I run PBEsol calculations in VASP for 15 titanium vacancies, and the table shows the resulting density of states near the Fermi level, defect formation energy and outward shift of the neighbours.

```
crystal   crystal structure                                      defect  DOS within 0.4 eV of the Fermi level (states/eV per atom)  defect formation energy (eV)  mean outward shift of neighbours (Å)
TiCo2           cubic Laves                Ti vacancy, cell of 23 atoms                                                       1.40                           2.1                                 -0.04
Zr3Ti2Al                R32                Ti vacancy, cell of 23 atoms                                                       1.29                           1.7                                  0.00
Ti4As3                I-43d                Ti vacancy, cell of 27 atoms                                                       0.73                          -0.1                                 -0.03
Ti8CN3                P-4m2  Ti vacancy (site 3 of 4), cell of 23 atoms                                                       0.68                           4.9                                  0.03
TiNbRu2              P4/mmm                Ti vacancy, cell of 31 atoms                                                       0.58                           2.1                                  0.00
TiIrO4                 Cmmm                Ti vacancy, cell of 23 atoms                                                       0.55                           9.6                                  0.15
TiAs               P6_3/mmc                Ti vacancy, cell of 31 atoms                                                       0.54                           0.6                                 -0.10
TiAl3                  Cmmm                Ti vacancy, cell of 35 atoms                                                       0.54                           1.8                                 -0.03
TiOsP                 P-62m                Ti vacancy, cell of 26 atoms                                                       0.46                           2.2                                  0.01
TiMo3N4               P-6m2                Ti vacancy, cell of 31 atoms                                                       0.41                           3.7                                  0.07
ZrTiN2               P4/mmm                Ti vacancy, cell of 31 atoms                                                       0.40                           3.1                                  0.12
TiN               NiAs type                Ti vacancy, cell of 47 atoms                                                       0.36                           1.1                                  0.06
HfTi2N3               P-3m1                Ti vacancy, cell of 23 atoms                                                       0.33                           3.7                                  0.07
TiTaAl6                Cmmm                Ti vacancy, cell of 31 atoms                                                       0.30                           2.3                                  0.00
TiTaC2                 R-3m                Ti vacancy, cell of 27 atoms                                                       0.25                           6.8                                  0.06
```

Of all the crystals here, the Ti vacancy in TiIrO4 comes out with the largest outward shift of the neighbours (0.15 Å), while the Ti vacancy in TiAs has the smallest (-0.10 Å). The defect formation energy and the outward shift of the neighbours mostly go together. A higher defect formation energy usually comes with a larger outward shift of the neighbours. Compare the Ti vacancy in TiTaAl6 with the Ti vacancy in TiN. The defect formation energy is 2.3 eV for the Ti vacancy in TiTaAl6 and 1.1 eV for the Ti vacancy in TiN. The outward shift of the neighbours is 0.00 Å and 0.06 Å. So the Ti vacancy in TiTaAl6 has the higher defect formation energy and yet the smaller outward shift of the neighbours. Of the crystals in the table, 5 contain nitrogen. Their mean outward shift of the neighbours is 0.07 Å, against 0.00 Å for the others. The defects are neutral, and their energies refer to atoms exchanged with the pure elements.